Below are 8 crystals of space group Pm. The columns give their mean nearest-neighbour distance and formation energy. These values come from PET-MAD-S 1.6 calculations in UPET. The mean atomic mass is not a calculated result. It follows from the formula.

```
crystal       mean atomic mass (u)  mean nearest-neighbour distance (Å)  formation energy (eV/atom)
GaSbAsP                      74.34                                 2.47                       -0.03
Ge5SnN8                      42.42                                 1.85                       -0.08
In8Sb3As5                   103.65                                 2.68                       -0.30
SiGeSnN4                     39.35                                 1.82                       -0.32
Al2SbP                       51.67                                 2.46                       -0.43
Cs2K2Ag2BiSb                111.31                                 3.25                       -0.45
Al6In2As5N3                  50.51                                 2.13                       -0.55
Al4Ga3InN8                   34.00                                 1.91                       -1.06
```

Of all crystals here, Cs2K2Ag2BiSb has the largest mean nearest-neighbour distance. Its value is 3.25 Å. The smallest mean nearest-neighbour distance is that of SiGeSnN4, at 1.82 Å. The mean nearest-neighbour distance mostly grows with the mean atomic mass. A few crystals may break this pattern. Ge5SnN8 and Al4Ga3InN8 go against this tendency. Ge5SnN8 has the higher mean atomic mass, 42.42 u against 34.00 u. Yet its mean nearest-neighbour distance is smaller, 1.85 Å against 1.91 Å.